### Calculated mean nearest-neighbour distance and surface energy for films that contain gold

We calculated the mean nearest-neighbour distance and surface energy of 17 films that contain gold with MACE-MPA-0, using MACE 0.3.16. The table shows the results.

| crystal | crystal structure | film | mean nearest-neighbour distance (Å) | surface energy (J/m²) |
|---|---|---|---|---|
| Cu3AuSn4(10-10) | P-3m1 | 3.6 Å | 2.6180 | 0.50 |
| AlAuO2(11-20) | R-3m | 8.7 Å | 1.9260 | 1.12 |
| Y3Au2(100) | P4/mbm | 12.1 Å | 2.9543 | 0.89 |
| AuO(001) | C2/c | 5.1 Å | 1.9659 | 0.80 |
| AgAu2Pt3(100) | C2 | 4.6 Å | 2.7599 | 0.97 |
| CuAu2Pt3(100) | C2/m | 8.5 Å | 2.6829 | 1.45 |
| Ta8Au(110) | I4/mmm | 6.8 Å | 2.8389 | 2.67 |
| Zr4CoAu(100) | I422 | 10.0 Å | 2.6597 | 1.56 |
| Ni3Au2Sn2(001) | C2/m | 5.0 Å | 2.5757 | 0.84 |
| AuPt3(111) | Cu3Au type | 6.9 Å | 2.8008 | 1.26 |
| CuAuSn(100) | I4/mmm | 8.2 Å | 2.7044 | 0.67 |
| MgAu(110) | CsCl type | 6.9 Å | 2.8340 | 0.71 |
| La2Al6AuPt(010) | Cm | 6.5 Å | 2.6551 | 1.16 |
| Mg3Au(0001) | P6_3/mmc | 12.8 Å | 2.7691 | 0.79 |
| ScAuO2(10-10) | P6_3/mmc | 11.2 Å | 2.0607 | 0.78 |
| AlCu2Au(110) | Pmmm | 4.4 Å | 2.6112 | 0.79 |
| TiAu2(100) | I4/mmm | 5.1 Å | 2.7400 | 1.53 |

Ta8Au(110) has the highest surface energy in the table, 2.67 J/m², and Cu3AuSn4(10-10) has the lowest, 0.50 J/m². Comparing the surface energy with the mean nearest-neighbour distance across the table reveals no clear pattern. The 3 crystals that contain tin have a mean surface energy of 0.67 J/m², while the others have one of 1.18 J/m².